Density, mean nearest-neighbour distance and minimum optical phonon frequency for crystals of two elements

For each of 10 crystals of two elements, the density, mean nearest-neighbour distance and minimum optical phonon frequency were calculated using PET-OMAD-S+D3(BJ) as implemented in UPET, and the results are collected in the following table.

```
crystal  structure  density (g/cm³)  mean nearest-neighbour distance (Å)  min. optical phonon at Γ (cm⁻¹)
SiO2         Fd-3m             1.95                               1.6069                              -96
N2O           Pnma             1.53                               1.1517                              -76
SiO2        P6_222             2.42                               1.6138                              -70
SiS2        P6_222             2.02                               2.1311                              -64
TiO2        P3_221             2.29                               1.7999                               30
TiO2      P4_2/mnm             4.35                               1.9352                               55
TaAs2         C2/m            10.73                               2.5676                              123
NbP         I4_1md             6.84                               2.4899                              179
ScN       P6_3/mmc             3.81                               2.1141                              280
NiO2         P-3m1             5.15                               1.8561                              482
```

- The minimum optical phonon frequency ranges from -96 cm⁻¹ for SiO2 (Fd-3m) to 482 cm⁻¹ for NiO2.
- In most cases, a crystal whose density is higher also has a minimum optical phonon frequency that is higher.
- The trend does not hold for TaAs2 and ScN. The density is higher for TaAs2 (10.73 g/cm³) than for ScN (3.81 g/cm³), but the minimum optical phonon frequency of TaAs2, 123 cm⁻¹, is lower than the 280 cm⁻¹ of ScN.
- Averaged over the 3 crystals that contain silicon, the minimum optical phonon frequency is -77 cm⁻¹. For the other crystals the average is 153 cm⁻¹.

Imaginary phonon frequencies are listed here as negative numbers. Their presence shows that the structure is not stable in the form considered.